# Calculated maximum gap near the Fermi level and substitution energy for point defects in crystals that contain niobium

Maximum gap near the Fermi level and substitution energy of 7 point defects in crystals that contain niobium, from PBE calculations in CP2K 2026.2.

| crystal | crystal structure | defect | max. gap near the Fermi level (eV) | substitution energy (eV) |
|---|---|---|---|---|
| Ba3SrNb2O9 | P-3m1 | Ta-doped, cell of 30 atoms | 2.991 | −1.19 |
| Li16Nb2N8O | R-3 | S-doped, cell of 27 atoms | 2.573 | 0.96 |
| NbFeSb | half-Heusler | Ti-doped, cell of 24 atoms | 0.437 | −0.14 |
| LiNbO3 | R3c | Na-doped, cell of 40 atoms | 3.426 | 0.71 |
| Li2TaNbO6 | Amm2 | Bi-doped, cell of 40 atoms | 1.739 | 9.11 |
| NaLiNb2O6 | R3 | Ti-doped, cell of 40 atoms | 3.016 | 1.52 |
| NbZn2BiN4 | Pm | Pb-doped, −0.75% biaxial strain in the (010) plane, cell of 32 atoms | 0.664 | 0.25 |

In this table, maximum gap near the Fermi level does not follow substitution energy in any clear way. The 4 crystals that contain lithium have a mean substitution energy of 3.07 eV, the others −0.36 eV. Substitution energy ranges from −1.19 eV for Ta-doped Ba3SrNb2O9 to 9.11 eV for Bi-doped Li2TaNbO6. The energies given are for neutral defects, where atoms are exchanged with the pure elements.